What follows is a table of densities of states near the Fermi level for 8 crystals that contain sodium, computed with WC in Quantum ESPRESSO 7.5. The structures were not relaxed with the same method. That step had been done with PBEsol beforehand. Only the mean atomic mass is not a calculated value here. It is taken from the formula of each crystal.

```
crystal    structure  mean atomic mass (u)  DOS within 0.2 eV of the Fermi level (states/eV per atom)
NaTi2SbC      P4/mmm                  50.5                                                       0.82
NaFeF3          Cmcm                  27.2                                                       0.63
NaTa2BiO6      Fm-3m                  69.0                                                       0.35
NaAu4Bi2        R-3m                 175.5                                                       0.28
NaAg4Bi2        R-3m                 124.6                                                       0.28
NaLaTa2O6      Fm-3m                  62.0                                                       0.28
NaMoO2          R-3m                  37.7                                                       0.27
NaInO         P4/mmm                  51.3                                                       0.22
```

The mean atomic mass does not follow the density of states near the Fermi level in any obvious way in this set. NaTi2SbC has the highest density of states near the Fermi level in the table, at 0.82 states/eV per atom. The lowest density of states near the Fermi level belongs to NaInO, at 0.22 states/eV per atom.